# Effective electron mass, formation energy and minimum direct gap across crystals that contain nitrogen

I ran 11 crystals that contain nitrogen through VASP at the r2SCAN level. The table gives their effective electron mass, formation energy and minimum direct gap. The mean atomic mass follows from the formula alone. The calculations don't give it.

```json
[
  {"crystal": "MgAl2N2F2", "structure": "F-43m", "mean atomic mass (u)": 20.6, "electron mass (mₑ)": 0.33, "formation energy (eV/atom)": -1.961, "minimum direct gap (eV)": 1.58},
  {"crystal": "ZnCN2", "structure": "R-3m", "mean atomic mass (u)": 26.4, "electron mass (mₑ)": 0.67, "formation energy (eV/atom)": -0.153, "minimum direct gap (eV)": 3.78},
  {"crystal": "GaBN2", "structure": "R3m", "mean atomic mass (u)": 27.1, "electron mass (mₑ)": 0.43, "formation energy (eV/atom)": -0.595, "minimum direct gap (eV)": 3.76},
  {"crystal": "CaMgNCl", "structure": "I-4m2", "mean atomic mass (u)": 28.5, "electron mass (mₑ)": 0.26, "formation energy (eV/atom)": -1.339, "minimum direct gap (eV)": 1.95},
  {"crystal": "YSc2AlN4", "structure": "Cm", "mean atomic mass (u)": 32.7, "electron mass (mₑ)": 0.31, "formation energy (eV/atom)": -1.830, "minimum direct gap (eV)": 1.73},
  {"crystal": "Al4As2PN", "structure": "I-4", "mean atomic mass (u)": 37.8, "electron mass (mₑ)": 0.24, "formation energy (eV/atom)": -0.775, "minimum direct gap (eV)": 1.33},
  {"crystal": "InBN2", "structure": "P-4m2", "mean atomic mass (u)": 38.4, "electron mass (mₑ)": 0.18, "formation energy (eV/atom)": -0.097, "minimum direct gap (eV)": 1.12},
  {"crystal": "YAlGa2N4", "structure": "R3m", "mean atomic mass (u)": 38.9, "electron mass (mₑ)": 0.38, "formation energy (eV/atom)": -0.812, "minimum direct gap (eV)": 1.82},
  {"crystal": "YAl2InN4", "structure": "C2/m", "mean atomic mass (u)": 39.2, "electron mass (mₑ)": 0.52, "formation energy (eV/atom)": -1.058, "minimum direct gap (eV)": 2.44},
  {"crystal": "ScIn2N3", "structure": "Cmc2_1", "mean atomic mass (u)": 52.8, "electron mass (mₑ)": 0.36, "formation energy (eV/atom)": -0.719, "minimum direct gap (eV)": 2.03},
  {"crystal": "Ca2AuN", "structure": "R3m", "mean atomic mass (u)": 72.8, "electron mass (mₑ)": 0.18, "formation energy (eV/atom)": -0.911, "minimum direct gap (eV)": 0.98}
]
```

The minimum direct gap is almost equal for ZnCN2 (3.78 eV) and GaBN2 (3.76 eV). The effective electron mass is not. It is 0.67 mₑ for ZnCN2 and 0.43 mₑ for GaBN2. Crystals with a larger minimum direct gap mostly have a larger effective electron mass as well. It's a tendency, not a rule. CaMgNCl and MgAl2N2F2 go against this. CaMgNCl has the larger minimum direct gap of the two (1.95 eV against 1.58 eV), but its effective electron mass is smaller: 0.26 mₑ against 0.33 mₑ.